The table covers 9 crystals of space group Im-3m. Its columns give the volume per atom and Young's modulus, computed with r2SCAN in the unnamed code. One column is different: the mean atomic mass is taken from the formula, not from the calculations.

\begin{tabular}{lrrr}
\hline
crystal & volume per atom (Å³) & Young's modulus (GPa) & mean atomic mass (u) \\
\hline
Al4NiRu3 & 12.9 & 309.9 & 58.73 \\
WMo3O12 & 13.6 & 322.7 & 41.48 \\
W3MoO12 & 13.7 & 341.4 & 52.47 \\
TaW7 & 16.1 & 381.8 & 183.48 \\
Nb3W5 & 16.6 & 271.7 & 149.74 \\
YSc3Cu4 & 17.9 & 113.3 & 59.74 \\
Sc4Al3Ru & 18.4 & 154.1 & 45.23 \\
Y3ScCu4 & 19.8 & 96.4 & 70.73 \\
Y4InCu3 & 22.6 & 99.5 & 82.64 \\
\hline
\end{tabular}

The highest Young's modulus belongs to TaW7, with 381.8 GPa. The lowest Young's modulus belongs to Y3ScCu4, with 96.4 GPa. Compare the Young's modulus with the volume per atom. In most cases the crystal whose Young's modulus is higher has the smaller volume per atom. Compare TaW7 and Al4NiRu3. TaW7 has the higher Young's modulus, 381.8 GPa against 309.9 GPa. But its volume per atom, 16.1 Å³, is larger than the 12.9 Å³ of Al4NiRu3. Split the table in two. The 3 crystals that contain yttrium have a mean Young's modulus of 103.1 GPa. The others have a mean of 296.9 GPa.